Results for crystals that contain gallium: density, volume per atom and minimum direct gap

For 9 crystals that contain gallium we calculated the density, volume per atom and minimum direct gap with PW91 in GPAW 26.7.0, and the results are in the table below. Unlike the other columns, the mean atomic mass needs no calculation beyond the formula. Not every crystal in this list is necessarily one that can be made, since calculations of this kind don't show that, and some exist only on paper.

| crystal | structure | mean atomic mass (u) | density (g/cm³) | volume per atom (Å³) | minimum direct gap (eV) |
|---|---|---|---|---|---|
| ScAlGaN3 | P3m1 | 30.6 | 5.125 | 9.92 | 2.099 |
| AlGa2N3 | P3m1 | 34.7 | 4.959 | 11.63 | 2.091 |
| AlGaIn2O6 | P-6m2 | 42.2 | 6.016 | 11.66 | 1.894 |
| Ga2CdO4 | spinel | 45.1 | 6.278 | 11.93 | 1.627 |
| GaN | wurtzite | 41.9 | 5.742 | 12.11 | 1.621 |
| GaAlP2 | R3m | 39.7 | 3.129 | 21.05 | 1.715 |
| AlGa3P4 | Amm2 | 45.0 | 3.535 | 21.14 | 1.598 |
| Ga3As2P | I-4m2 | 65.0 | 4.698 | 22.97 | 0.511 |
| AlGaInAs3 | Imm2 | 72.7 | 4.747 | 25.44 | 0.276 |

ScAlGaN3 comes out with the largest minimum direct gap, at 2.099 eV, while AlGaInAs3 has the smallest minimum direct gap, at 0.276 eV. On the whole, the minimum direct gap and the volume per atom move in opposite directions: a larger minimum direct gap tends to come with a smaller volume per atom. GaAlP2 and Ga2CdO4 go the other way. Although the minimum direct gap of GaAlP2 (1.715 eV) is larger than that of Ga2CdO4 (1.627 eV), the volume per atom of GaAlP2 (21.05 Å³) is larger than that of Ga2CdO4 (11.93 Å³). The minimum direct gap hardly differs between GaN (1.621 eV) and AlGa3P4 (1.598 eV). The volume per atom does, though: 12.11 Å³ for GaN, 21.14 Å³ for AlGa3P4. Averaged over the 3 crystals that contain nitrogen, the minimum direct gap is 1.937 eV. For the rest it is 1.270 eV.